## Calculated mean nearest-neighbour distance and maximum zone-centre phonon frequency without LO shift of crystals of three elements

The following table contains mean nearest-neighbour distance and maximum zone-centre phonon frequency without LO shift for 7 crystals of three elements. The values were calculated with the unnamed code at the HSE03 level.

| crystal | structure | mean nearest-neighbour distance (Å) | max. phonon at Γ, no LO shift (cm⁻¹) |
|---|---|---|---|
| AlWO4 | Cmmm | 1.8964 | 901 |
| HfTi2N | Cmmm | 2.1031 | 652 |
| HfW2N | Cmmm | 2.1440 | 604 |
| HfMo2N | Cmmm | 2.1353 | 580 |
| Al3Ni2Ru | P-3m1 | 2.5016 | 364 |
| Al3Ni2Rh | P-3m1 | 2.5055 | 346 |
| MnAlNi2 | Heusler | 2.5331 | 303 |

- Of all entries, the mean nearest-neighbour distance is largest for MnAlNi2 (2.5331 Å) and smallest for AlWO4 (1.8964 Å).
- The maximum zone-centre phonon frequency without LO shift is mostly lower where the mean nearest-neighbour distance is larger.
- An exception is formed by HfW2N and HfMo2N: the mean nearest-neighbour distance of HfW2N (2.1440 Å) is larger than that of HfMo2N (2.1353 Å), yet its maximum zone-centre phonon frequency without LO shift (604 cm⁻¹) is higher than that of HfMo2N (580 cm⁻¹).